## Calculated maximum atomic spin moment and density of states near the Fermi level in films with (110) faces that contain iron

Each row holds one of 15 films with (110) faces that contain iron. The columns give maximum atomic spin moment and density of states near the Fermi level. The values come from calculations with PBE in FLEUR. Before these calculations, all structures were relaxed with PBEsol.

| crystal | crystal structure | film | max. spin moment of an atom (μB) | DOS within 0.2 eV of the Fermi level (states/eV per atom) |
|---|---|---|---|---|
| AlFeNi2(110) | – | 8 Å, Fe at the surface | 3.02 | 0.87 |
| Fe3Ni(110) | Fm-3m | 7.9 Å | 2.83 | 1.05 |
| Ti2Fe3Co5(110) | – | 10 Å, Ti at the surface | 2.77 | 0.79 |
| FeNi2SiGe2(110) | – | 8 Å, Fe at the surface | 2.87 | 0.56 |
| In2Fe3Rh5(110) | – | 10 Å, In at the surface | 3.21 | 0.70 |
| TiFeCo2(110) | – | 8 Å, Ti at the surface | 2.66 | 0.73 |
| Fe(110) | bcc | 9.8 Å | 2.44 | 1.13 |
| FeNiPt2(110) | Pmmm | 8.6 Å | 3.14 | 1.08 |
| AlFeCo2(110) | – | 8 Å, Al at the surface | 2.64 | 0.61 |
| FePd(110) | P4/mmm | 9.4 Å | 3.13 | 0.87 |
| Mn2Fe3Rh5(110) | – | 10 Å, Mn at the surface | 3.77 | 0.97 |
| AlFe2Ni3(110) | – | 10 Å, Al at the surface | 2.53 | 0.69 |
| Ta2Fe(110) | – | 14 Å, Fe at the surface | 2.29 | 1.24 |
| Fe3Co5Pt2(110) | – | 10 Å, Pt at the surface | 2.78 | 0.87 |
| Nb2CrFe(110) | P4/mmm | 8.6 Å | 1.28 | 0.88 |

Across this table, knowing the maximum atomic spin moment of a crystal says little about its density of states near the Fermi level.